# Results for crystals of space group Cmc2_1: minimum direct gap and formation energy

This table collects calculated minimum direct gap and formation energy for 16 crystals of space group Cmc2_1. The calculations used PBEsol and were carried out in GPAW. No calculation is needed for the mean atomic mass, which is fixed by the formula.

```
crystal,minimum direct gap (eV),mean atomic mass (u),formation energy (eV/atom)
Cd3SeS2,0.90,80.1,-0.6145
Si2As2O,1.20,44.4,-0.6629
Na2S3,1.30,28.4,-0.7030
Ba2CdAs2,0.42,107.4,-0.9454
Al3PN2,2.49,23.3,-1.0380
GePbO2,1.70,78.0,-1.0992
BaCa2As2,0.86,73.5,-1.1383
Ti2SN2,1.39,31.2,-1.2653
Mg3Se2S,2.74,43.8,-1.2882
GeSb2O5,2.28,49.5,-1.4462
YAl2N3,2.39,30.8,-1.4822
MgCd2O3,0.78,49.5,-1.5595
Sr2Nb2O7,2.76,43.0,-3.0258
Mg3Zr2O7,4.44,30.6,-3.0444
Mg3Hf2O7,4.41,45.2,-3.0643
La2Ti2O7,2.92,44.1,-3.4005
```

As a rule, the formation energy falls as the minimum direct gap rises, although individual crystals deviate. Al3PN2 is an exception to this: its minimum direct gap is larger than that of MgCd2O3 (2.49 eV against 0.78 eV), yet its formation energy is higher (-1.0380 eV/atom against -1.5595 eV/atom). A close match in minimum direct gap (2.74 eV for Mg3Se2S, 2.76 eV for Sr2Nb2O7) does not carry over to formation energy, which is -1.2882 eV/atom for Mg3Se2S and -3.0258 eV/atom for Sr2Nb2O7.